The table covers 11 point defects in crystals that contain tungsten. For each one it lists the distance to the site's neighbours, maximum atomic spin moment and change in volume per atom, as calculated in VASP with PBEsol.

```
crystal   crystal structure                      defect  mean distance to neighbours (Å)  max. spin moment of an atom (μB)  change in volume (%)
MnWO4                  P2/c  Mo-doped, cell of 24 atoms                            1.958                             4.273                -0.751
TiWO5                    Cc  Ta-doped, cell of 28 atoms                            1.987                             0.187                 0.495
RbKWCl6               F-43m   V-doped, cell of 36 atoms                            2.357                             1.785                 0.996
In6WO12                 R-3                     8.33% N                            2.208                             0.465                 1.062
WO3                  P4/nmm                      25% Fe                            1.820                             1.833                -4.079
Al5CoW2              P4/mmm  Cd-doped, cell of 32 atoms                            2.825                             1.329                 1.223
VWN2                  P-6m2                    11.1% Co                            2.128                             1.476                 0.029
Ba2CoWO6              Fm-3m                     8.33% N                            1.868                             2.676                -0.990
K2WO4                  C2/m   V-doped, cell of 28 atoms                            1.716                             0.265                -1.185
W                       bcc  Fe-doped, cell of 32 atoms                            2.709                             2.210                -0.722
WMoO6                  P4mm                     8.33% N                            1.808                             0.387                 0.763
```

You will see that distance to the site's neighbours and change in volume per atom tend to rise together: where the distance to the site's neighbours is larger, the change in volume per atom is mostly larger as well. A counterexample is Mo-doped MnWO4, which has a larger distance to the site's neighbours than WMoO6 with 8.33% N (1.958 Å against 1.808 Å) and still a change in volume per atom that is smaller (-0.751 % against 0.763 %). Of all the crystals listed, Cd-doped Al5CoW2 has the largest distance to the site's neighbours (2.825 Å) and V-doped K2WO4 the smallest (1.716 Å).